Calculations with WC in FLEUR were carried out for 8 crystals of space group I4/mmm, and the resulting minimum direct gaps are tabulated below. Prior to these calculations, the structures had been relaxed with r2SCAN. The mean atomic mass column follows directly from the formula, not from the calculations.

| crystal | mean atomic mass (u) | minimum direct gap (eV) |
|---|---|---|
| K2CdCl4 | 47.49 | 3.46 |
| Cs2CdCl4 | 74.29 | 3.46 |
| Sr3Zr2O7 | 46.44 | 3.37 |
| Bi2SeO2 | 105.79 | 1.34 |
| Ca4Bi2O | 84.90 | 1.08 |
| Cs2PdI6 | 125.96 | 0.76 |
| Sr2ZnAs2 | 78.09 | 0.62 |
| Sc2InN3 | 41.13 | 0.52 |

The minimum direct gap and the mean atomic mass do not appear to be related in any clear way here.